## Densities of states near the Fermi level of crystals of two elements

Calculation setup: WC, code FLEUR MaX-R8.1. The table gives densities of states near the Fermi level for 13 crystals of two elements. The input structures are r2SCAN-relaxed. Mean atomic mass comes from the formula alone, not from the calculations.

| crystal | DOS within 0.2 eV of the Fermi level (states/eV per atom) | mean atomic mass (u) |
|---|---|---|
| In2Pd (antifluorite) | 0.388 | 112 |
| Mg4Pd (Ccce) | 0.406 | 41 |
| W3N (P6_322) | 0.535 | 141 |
| Ga3Rh (Cu3Au type) | 0.559 | 78 |
| Zr5Te4 (I4/m) | 0.631 | 107 |
| AgW3 (P2/m) | 0.663 | 165 |
| Nb2P3 (P-6m2) | 0.720 | 56 |
| AlMo2 (I4/mmm) | 0.823 | 73 |
| CuRu5 (P-6m2) | 0.853 | 95 |
| Sc3O (P6_322) | 1.445 | 38 |
| Ca7La (P-6m2) | 1.577 | 52 |
| VPt (CsCl type) | 1.741 | 123 |
| Pd2Pt7 (P-31m) | 1.880 | 175 |

Density of states near the Fermi level ranges from 0.388 states/eV per atom for In2Pd to 1.880 states/eV per atom for Pd2Pt7. There is no discernible trend of density of states near the Fermi level with mean atomic mass among these entries.